Calculated electron affinity, surface energy, ionisation energy and minimum direct gap of films with (110) faces that contain hydrogen

Each row gives the calculated electron affinity, surface energy, ionisation energy and minimum direct gap of one of 7 films with (110) faces that contain hydrogen (PBEsol, GPAW).

| crystal | crystal structure | film | electron affinity (eV) | surface energy (J/m²) | ionisation energy (eV) | minimum direct gap (eV) |
|---|---|---|---|---|---|---|
| LiH(110) | rock salt | 14.1 Å | 1.5 | 0.80 | 4.25 | 2.787 |
| KH(110) | rock salt | 11.9 Å | 0.8 | 0.33 | 3.41 | 2.975 |
| H4BrN(110) | P-43m | 5.6 Å | 1.8 | 0.19 | 5.74 | 3.898 |
| NaHO(110) | P2_1/m | 9.4 Å | 1.4 | 0.17 | 4.30 | 2.970 |
| Cs2PtH6(110) | Fm-3m | 6.3 Å | 1.1 | 0.16 | 5.07 | 3.928 |
| LiTeH(110) | Pmc2_1 | 7.4 Å | 2.5 | 0.16 | 5.13 | 2.651 |
| NaHS(110) | P2_1/m | 8.7 Å | 1.8 | 0.15 | 4.96 | 3.209 |

The ionisation energy is highest for H4BrN(110), at 5.74 eV, and lowest for KH(110), at 3.41 eV. In most pairs of crystals, the one with the higher ionisation energy also has the larger electron affinity. Cs2PtH6(110) goes against this: its ionisation energy is higher than that of LiH(110) (5.07 eV against 4.25 eV), yet its electron affinity is smaller (1.1 eV against 1.5 eV). The ionisation energy hardly separates Cs2PtH6(110) (5.07 eV) from LiTeH(110) (5.13 eV), but the electron affinity does: 1.1 eV against 2.5 eV.